For 14 crystals of two elements, the table gives the densities of states at the Fermi level as calculated in VASP at the LAK level. Before the calculations, each structure was relaxed using PBEsol. The column for mean atomic mass comes from the formula, not from the calculations.

```
crystal  structure  mean atomic mass (u)  DOS at the Fermi level (states/eV per atom)
MnCo2    CdI2 type                  57.6                                        1.461
NbCo2    CdI2 type                  70.3                                        0.889
VCo2     CdI2 type                  56.3                                        0.868
FeB           Pnma                  33.3                                        0.465
RuO2      I4_1/amd                  44.4                                        0.464
RuO2        rutile                  44.4                                        0.450
NiSi      P6_3/mmc                  43.4                                        0.394
NiB           Pnma                  34.8                                        0.354
NiSi         P2_13                  43.4                                        0.308
TaC      rock salt                  96.5                                        0.302
NiSi          Pmmn                  43.4                                        0.251
PdSi        I4/mcm                  67.3                                        0.225
NiSi          Pnma                  43.4                                        0.220
PdSi          Pnma                  67.3                                        0.218
```

The density of states at the Fermi level is highest for MnCo2, at 1.461 states/eV per atom, and lowest for PdSi (Pnma), at 0.218 states/eV per atom. Knowing the density of states at the Fermi level of a crystal in this table tells little about its mean atomic mass. Averaged over the 3 crystals that contain cobalt, the density of states at the Fermi level is 1.073 states/eV per atom. For the rest it is 0.332 states/eV per atom.